Band gap and mean nearest-neighbour distance in a set of sheets that contain cadmium

Calculations with PBEsol in VASP provide the band gap and mean nearest-neighbour distance of 11 sheets that contain cadmium, which are given in the table below.

```json
[
  {"crystal": "CdCu3O4", "band gap (eV)": 0.00, "mean nearest-neighbour distance (Å)": 1.9316},
  {"crystal": "CdBi2Te4", "band gap (eV)": 0.80, "mean nearest-neighbour distance (Å)": 3.0190},
  {"crystal": "Zn3CdO4", "band gap (eV)": 0.94, "mean nearest-neighbour distance (Å)": 1.9804},
  {"crystal": "CdSnBi2S6", "band gap (eV)": 0.95, "mean nearest-neighbour distance (Å)": 2.5534},
  {"crystal": "CdAsO3", "band gap (eV)": 1.05, "mean nearest-neighbour distance (Å)": 1.8602},
  {"crystal": "Cd2AsPO6", "band gap (eV)": 1.23, "mean nearest-neighbour distance (Å)": 1.7809},
  {"crystal": "CdGe5O6", "band gap (eV)": 1.30, "mean nearest-neighbour distance (Å)": 1.9734},
  {"crystal": "CdSnP2S6", "band gap (eV)": 1.82, "mean nearest-neighbour distance (Å)": 2.1851},
  {"crystal": "CdIBr", "band gap (eV)": 2.58, "mean nearest-neighbour distance (Å)": 2.8543},
  {"crystal": "CdGeCl6", "band gap (eV)": 2.72, "mean nearest-neighbour distance (Å)": 2.3500},
  {"crystal": "CdBr2", "band gap (eV)": 3.30, "mean nearest-neighbour distance (Å)": 2.7738}
]
```

CdBr2 shows the largest band gap in the table (3.30 eV), while the smallest belongs to CdCu3O4 (0.00 eV). In this table, the band gap and the mean nearest-neighbour distance show no clear relation.

Separating the 5 crystals that contain oxygen from the others gives mean band gaps of 0.90 eV and 2.03 eV, respectively. Zn3CdO4 (band gap 0.94 eV, mean nearest-neighbour distance 1.9804 Å) and CdSnBi2S6 (band gap 0.95 eV, mean nearest-neighbour distance 2.5534 Å) agree closely in the first property and differ clearly in the second.